The values of volume per atom and band gap below were calculated, not measured. They cover 8 crystals that contain tungsten and were obtained with GFN1-xTB in tblite. The mean atomic mass is not a result of the calculations. It follows from the formula.

```
crystal	volume per atom (Å³)	mean atomic mass (u)	band gap (eV)
W3MoS8 (R3m)	17.027	75.33	1.6
W4SeS7 (Pm)	17.263	86.56	1.7
WMoS4 (Pmma)	17.323	68.01	1.5
W4Se3S5 (P1)	17.539	94.38	1.6
WMoSe3S (Cm)	18.579	91.46	1.2
WMo3Se5S3 (P3m1)	18.885	80.23	0.7
NbWMo2Se8 (Imm2)	18.921	91.70	0.0
WSe3 (P6/mmm)	31.868	105.19	0.0
```

The band gap and the volume per atom tend to move in opposite directions. One exception involves W4SeS7 and W3MoS8. Of the two, W4SeS7 has the larger band gap, 1.7 eV to 1.6 eV. Its volume per atom, at 17.263 Å³, is larger than the 17.027 Å³ of W3MoS8.